Computed density of states near the Fermi level and work function of films that contain silicon

For 11 films that contain silicon, density of states near the Fermi level and work function were calculated with rev-vdW-DF2 in CP2K and are given in the table. The crystal structures had been relaxed with r2SCAN beforehand.

```
crystal          crystal structure    film  DOS within 0.2 eV of the Fermi level (states/eV per atom)  work function (eV)
TiTaSi2Ge2(100)                 C2   6.4 Å                                                        0.5                 4.5
Ta3Si5Ge(001)                   C2   6.6 Å                                                        0.7                 4.6
HfSi(001)                     Pnma   5.2 Å                                                        0.9                 4.4
TaW3Si8(001)                  C2/m  11.9 Å                                                        0.4                 4.5
TiSi(001)                     Pnma   5.0 Å                                                        1.2                 4.5
W2MoSi4Ge2(100)               Fmm2   9.2 Å                                                        0.6                 4.6
Hf3Si2(101)                 P4/mbm   4.8 Å                                                        0.9                 4.0
Hf2SiC(100)                   Imm2   9.3 Å                                                        0.7                 4.1
Si3Ge2C(11-20)                P3m1   7.3 Å                                                        0.2                 4.8
LaAlSi2(11-20)               P-3m1  10.4 Å                                                        0.3                 3.7
BaMgSi(100)                 P4/nmm   6.9 Å                                                        0.4                 3.3
```

In this set, work function and density of states near the Fermi level appeared unrelated. A mean density of states near the Fermi level of 0.8 states/eV per atom was found for the 3 crystals that contain hafnium, and of 0.5 states/eV per atom for the others.